## Calculated net spin moments per atom for crystals that contain antimony

Below you will find 7 crystals that contain antimony. Their net spin moments per atom were calculated with PBEsol, and FLEUR was the program used. Before these calculations, the crystal structures had been relaxed with PBE. The column with the mean atomic mass is worked out from the formula and is not an output of the calculations.

| crystal | structure | mean atomic mass (u) | net moment per atom (μB) |
|---|---|---|---|
| Ba2GdSbO6 | Fm-3m | 64.97 | 0.70 |
| MnCuSb | I-4m2 | 80.08 | 0.00 |
| MnNiSb | half-Heusler | 78.46 | 1.33 |
| MnPdSb | I-4m2 | 94.37 | 0.00 |
| MnPtSb | half-Heusler | 123.93 | 1.35 |
| MnAuSb | half-Heusler | 124.56 | 1.54 |
| TiMn2Co4Sb | P4/nmm | 64.40 | 1.37 |

Even with almost the same mean atomic mass, 64.97 u for Ba2GdSbO6 and 64.40 u for TiMn2Co4Sb, these two crystals differ clearly in net spin moment per atom, at 0.70 μB and 1.37 μB. In this set of crystals, the mean atomic mass does not tell us much about the net spin moment per atom. The two show no clear connection.